Computed elastic constant C11 and band gap for crystals of three elements

The values in the table below are the elastic constant C11 and band gap of 6 crystals of three elements, calculated with PBE+D3 using Quantum ESPRESSO 7.5.

| crystal | C11 (GPa) | band gap (eV) |
|---|---|---|
| Ge2CO2 (I-4m2) | 311 | 1.450 |
| B4P3N (P-43m) | 396 | 0.592 |
| BaLiF3 (cubic perovskite) | 124 | 6.681 |
| BaLiCl3 (cubic perovskite) | 62 | 4.317 |
| BaLiH3 (cubic perovskite) | 90 | 2.358 |
| Al4P3N (P-43m) | 155 | 0.567 |

The elastic constant C11 and the band gap broadly run against each other here, so that a higher elastic constant C11 usually comes with a smaller band gap. An example that does not follow the pattern is Ge2CO2, whose elastic constant C11 of 311 GPa exceeds the 155 GPa of Al4P3N, while the band gap of Ge2CO2 (1.450 eV) is larger than that of Al4P3N (0.567 eV). The 3 crystals that contain lithium have a mean elastic constant C11 of 92 GPa, while the others average 287 GPa.